The table below lists the volume per atom and Debye temperature of 14 crystals that contain selenium, which I calculated with LDA in the unnamed plane-wave code. The mean atomic mass in the table is not a result of the calculations but follows directly from the chemical formula.

<table>
<tr><th>crystal</th><th>structure</th><th>volume per atom (Å³)</th><th>mean atomic mass (u)</th><th>elastic Debye temperature (K)</th></tr>
<tr><td>Ba4Se3S5</td><td>P1</td><td>28.622</td><td>79</td><td>183.94</td></tr>
<tr><td>Li3PSe4</td><td>I-42m</td><td>21.414</td><td>46</td><td>192.84</td></tr>
<tr><td>Zn2Cd4Te4SeS</td><td>C2</td><td>28.206</td><td>100</td><td>193.51</td></tr>
<tr><td>Ba4SeS7</td><td>P1</td><td>27.736</td><td>71</td><td>196.34</td></tr>
<tr><td>PdPt3Te5Se3</td><td>R3</td><td>21.620</td><td>131</td><td>222.10</td></tr>
<tr><td>GeSnPb2Se4</td><td>P4/mmm</td><td>25.693</td><td>115</td><td>244.85</td></tr>
<tr><td>Zn2HgSeS2</td><td>Cm</td><td>21.331</td><td>79</td><td>254.27</td></tr>
<tr><td>In4SeS5</td><td>C2</td><td>21.943</td><td>70</td><td>257.54</td></tr>
<tr><td>Sn2SeS3</td><td>R-3m</td><td>23.194</td><td>69</td><td>271.06</td></tr>
<tr><td>Li3PSeS3</td><td>Cm</td><td>19.021</td><td>28</td><td>278.45</td></tr>
<tr><td>GeSn3Se2S6</td><td>C2/m</td><td>22.281</td><td>65</td><td>284.43</td></tr>
<tr><td>GeSnSeS3</td><td>C2/m</td><td>21.322</td><td>61</td><td>294.74</td></tr>
<tr><td>GeSe</td><td>rock salt</td><td>20.987</td><td>76</td><td>352.20</td></tr>
<tr><td>FeRuSe4</td><td>P2/m</td><td>16.599</td><td>79</td><td>456.10</td></tr>
</table>

Of the crystals in the table, FeRuSe4 has the highest Debye temperature (456.10 K) and Ba4Se3S5 the lowest (183.94 K). Crystals with a higher Debye temperature tend to have a smaller volume per atom, although the trend is not without exceptions. For GeSnPb2Se4 and Li3PSe4, the trend is reversed: GeSnPb2Se4 has the higher Debye temperature of the two (244.85 K and 192.84 K), but the volume per atom of GeSnPb2Se4 (25.693 Å³) is larger than that of Li3PSe4 (21.414 Å³).